**Calculated effective hole mass and band gap for crystals that contain selenium**

Calculated effective hole mass and band gap for 6 crystals that contain selenium (r2SCAN+D4, VASP). These calculations use geometries relaxed earlier with PBEsol. Unlike the other columns, the mean atomic mass follows from the formula alone.

| crystal | structure | hole mass (mₑ) | mean atomic mass (u) | band gap (eV) |
|---|---|---|---|---|
| Mg4Te2SeS | Cm | 0.63 | 57.9 | 2.49 |
| Zn2Cd3Se2S3 | Cm | 0.35 | 72.2 | 1.59 |
| NaSbSeO | R3m | 1.11 | 59.9 | 1.56 |
| La2CuAgSe4 | Pma2 | 0.84 | 95.6 | 1.29 |
| La4Cu2AgAuSe8 | P2 | 0.93 | 101.2 | 1.27 |
| CuSbSeO | R3m | 0.47 | 70.1 | 0.46 |

The largest effective hole mass in the table is that of NaSbSeO (1.11 mₑ), the smallest that of Zn2Cd3Se2S3 (0.35 mₑ). No clear trend links the band gap to the effective hole mass here.

Calculations of this kind say nothing about whether each crystal can actually be made, and some of them are known only on paper.